Listed here are elastic constant C44 and Young's modulus for 8 crystals of space group P-43m. They were obtained from calculations with GPAW 26.7.0 at the LDA level.

```
crystal   C44 (GPa)  Young's modulus (GPa)
Si4Ge3C       80.61                  163.4
Si7Sn         65.10                  134.7
Si3As4        54.12                  107.6
Ge3As4        40.44                   83.7
Sn3As4        31.91                   62.6
TaSi3Ge4      28.93                   66.6
Cu3AsSe4      26.47                   57.4
NbCu3S4       21.69                   76.4
```

The elastic constant C44 ranges from 21.69 GPa for NbCu3S4 to 80.61 GPa for Si4Ge3C. There is a tendency for the Young's modulus to be higher in crystals whose elastic constant C44 is higher, with some exceptions. Sn3As4 and NbCu3S4 do not follow this tendency. Sn3As4 has the higher elastic constant C44 (31.91 GPa against 21.69 GPa), but its Young's modulus (62.6 GPa) is lower than that of NbCu3S4 (76.4 GPa). Along Si3As4 54.12 GPa, Ge3As4 40.44 GPa, Sn3As4 31.91 GPa, the elastic constant C44 drops from one member to the next. Averaged over the 4 crystals that contain silicon, the elastic constant C44 is 57.19 GPa, against 30.13 GPa for the remaining crystals.